### Calculated elastic constant C33, shear modulus and basal-plane phonon-limited resistivity at 300 K of crystals that contain tungsten

We calculated the elastic constant C33, shear modulus and basal-plane phonon-limited resistivity at 300 K of 17 crystals that contain tungsten with r2SCAN, using the unnamed code, and list them in the following table.

| crystal | structure | C33 (GPa) | shear modulus (GPa) | basal-plane phonon-limited resistivity at 300 K (μΩ cm) |
|---|---|---|---|---|
| WC | WC type | 993.3 | 296.89 | 13 |
| W2MoC3 | P-6m2 | 955.5 | 277.46 | 11 |
| NbW2C3 | P-6m2 | 892.3 | 220.91 | 19 |
| VWC2 | P-6m2 | 844.5 | 200.10 | 53 |
| VWN2 | P-6m2 | 834.6 | 239.22 | 18 |
| TaW2N3 | P-62m | 781.0 | 196.51 | 26 |
| WMoC | R3m | 544.8 | 137.45 | 12 |
| WMoB | P3m1 | 538.2 | 168.51 | 14 |
| W2SiB | P-6m2 | 501.5 | 83.27 | 66 |
| Ta2RuW | P4/mmm | 459.2 | 110.09 | 11 |
| WMoGe | R3m | 386.0 | 47.73 | 57 |
| NiW | P4/mmm | 368.1 | 106.54 | 12 |
| TiWGe2 | P4mm | 355.3 | 91.07 | 14 |
| NbAlWC | P-6m2 | 340.4 | 130.59 | 17 |
| TiW2 | I4/mmm | 333.8 | 47.57 | 12 |
| TiTaW2 | P4/mmm | 312.0 | 65.14 | 14 |
| TiTaW2 | P4mm | 270.0 | 69.17 | 18 |

Compared across the table, basal-plane phonon-limited resistivity at 300 K and shear modulus follow no evident pattern.